Table of maximum atomic spin moment and gap between filled and empty levels for point defects in crystals that contain oxygen

SIESTA 5.4.2 calculations with vdW-DF supplied the maximum atomic spin moment and gap between filled and empty levels of the 10 point defects in crystals that contain oxygen tabulated below. The geometries used here come from an earlier relaxation with PBEsol.

\begin{tabular}{lrrrr}
\hline
crystal & crystal structure & defect & max. spin moment of an atom (μB) & gap between filled and empty levels (eV) \\
\hline
RbLaTiO4 & I4mm & P-doped, cell of 35 atoms & 0.716 & 0.00 \\
LaYNb2O8 & C2 & 6.25\% P & 0.517 & 0.40 \\
HfTiO4 & Pmc2\_1 & Sc-doped, cell of 24 atoms & 0.197 & 0.00 \\
Mg2CdO3 & C2/m & 5.56\% P & 0.453 & 0.00 \\
Li2NbBiO6 & R3 & Li vacancy (site 2 of 2), cell of 39 atoms & 0.194 & 0.00 \\
TiMnO3 & R-3 & Ti-on-Mn antisite, cell of 40 atoms & 4.302 & 0.00 \\
Ba2LaNbO6 & C2/m & Ti-doped, cell of 40 atoms & 0.602 & 0.00 \\
Mg3B2O6 & Pnnm & Cu-doped, cell of 44 atoms & 0.562 & 0.22 \\
ZrHf2SnO8 & Pmmm & Hf vacancy (site 2 of 2), cell of 23 atoms & 0.717 & 0.00 \\
ZrHf3O8 & Pmm2 & 3.12\% N & 0.608 & 0.46 \\
\hline
\end{tabular}

The Ti-on-Mn antisite in TiMnO3 shows the largest maximum atomic spin moment in the table (4.302 μB), while the Li vacancy in Li2NbBiO6 shows the smallest (0.194 μB). No clear relation between gap between filled and empty levels and maximum atomic spin moment appears in this table. Averaged over the 3 crystals that contain titanium, the maximum atomic spin moment is 1.738 μB, against 0.522 μB for the rest.